The lattice parameter a, density of states near the Fermi level and density of crystals of space group P-62m that contain germanium

For 7 crystals of space group P-62m that contain germanium, the lattice parameter a, density of states near the Fermi level and density come from calculations with PBEsol in GPAW. The table collects them.

| crystal | a (Å) | DOS within 0.2 eV of the Fermi level (states/eV per atom) | density (g/cm³) |
|---|---|---|---|
| TiVGe | 6.8188 | 0.866 | 6.389 |
| Ti3Nb3SiGe2 | 6.8055 | 0.777 | 6.918 |
| FeRhGe | 6.4410 | 0.710 | 9.272 |
| NbMnGe | 6.4429 | 0.674 | 8.648 |
| Ti6Si2Ge | 6.8664 | 0.610 | 4.944 |
| HfFeGe | 6.4508 | 0.571 | 11.481 |
| CaAgGe | 6.9976 | 0.495 | 5.887 |

The density and the lattice parameter a tend to move in opposite directions. A higher density usually comes with a smaller lattice parameter a. An exception to the trend: HfFeGe has a higher density than FeRhGe (11.481 g/cm³ against 9.272 g/cm³), but a larger lattice parameter a (6.4508 Å against 6.4410 Å). Of all crystals in the table, CaAgGe has the largest lattice parameter a and FeRhGe the smallest. The 3 crystals that contain titanium have a mean lattice parameter a of 6.8302 Å. The others have a mean of 6.5831 Å.